We calculated the formation energy, volume per atom and effective hole mass of 12 crystals of space group Cm with PBE, running the calculations in CP2K. The table gathers the results.

```
crystal,formation energy (eV/atom),volume per atom (Å³),hole mass (mₑ)
Al6SbAs3P2,-0.4746,23.7,0.3
Al2InAsP2,-0.4771,23.5,0.2
Pb6TeSe3S2,-0.5066,31.6,0.4
Al5InAs2P4,-0.5336,22.7,0.3
MgCd5Te5Se,-0.5549,35.3,0.2
Zn6CdHgSe8,-0.6327,25.4,0.2
Y3ScGaInN6,-1.1259,13.3,0.4
ZnSn5O6,-1.1563,19.5,1.0
Si4SN4O,-1.2312,12.7,2.3
Al5GaN6,-1.2815,10.8,0.7
HfSi2Ge4SnO16,-1.9312,10.1,1.6
Lu2SiGeO7,-2.8329,13.4,3.1
```

As a rough rule, crystals with a higher formation energy tend to have a smaller effective hole mass. The trend breaks for Pb6TeSe3S2 and Zn6CdHgSe8: Pb6TeSe3S2 has a higher formation energy (-0.5066 eV/atom, against -0.6327 eV/atom for Zn6CdHgSe8), but the effective hole mass of Pb6TeSe3S2 is larger, at 0.4 mₑ against 0.2 mₑ. If we take only the crystals that contain silicon, there are 3 of them, and their mean formation energy is -1.9984 eV/atom. The remaining ones come to -0.7492 eV/atom.